**Values of volume per atom, formation energy and density calculated for crystals of four elements**

For 8 crystals of four elements, the volume per atom, formation energy and density were calculated with PBE. The calculations were performed with the unnamed plane-wave code, and the results are collected in the table. The mean atomic mass is given for reference and is derived from the chemical formula alone.

```
crystal       structure  volume per atom (Å³)  formation energy (eV/atom)  density (g/cm³)  mean atomic mass (u)
Ca4Mn2Ga2O11     P4/mmm                 11.55                      -2.186              4.4                 30.82
NaH2ClO            Cmcm                 14.63                      -1.347              1.7                 15.29
ZrTiCrN3           I4mm                 10.43                      -1.238              6.2                 38.85
Nb3CoPd2Ge3        Amm2                 15.54                      -0.432              9.1                 85.38
Ga4In3Sb4As3        R3m                 29.90                      -0.179              5.3                 95.37
Na8Mg3InPb4       P-6m2                 30.07                      -0.139              4.1                 75.03
Ti2TaNbMo4       P2_1/m                 16.43                      -0.073              9.5                 94.17
ZnInCuSb2          Pmmm                 23.66                       0.181              6.8                 97.45
```

The volume per atom ranges from 10.43 Å³ for ZrTiCrN3 to 30.07 Å³ for Na8Mg3InPb4. In general, a larger volume per atom is accompanied by a higher formation energy. This trend is not followed by Ga4In3Sb4As3 and Ti2TaNbMo4. For Ga4In3Sb4As3, the volume per atom is 29.90 Å³ and the formation energy is -0.179 eV/atom, while for Ti2TaNbMo4 they are 16.43 Å³ and -0.073 eV/atom. Thus the volume per atom of Ga4In3Sb4As3 is larger, but its formation energy is lower. The 3 crystals that contain indium have a mean volume per atom of 27.88 Å³, whereas the mean for the remaining crystals is 13.72 Å³.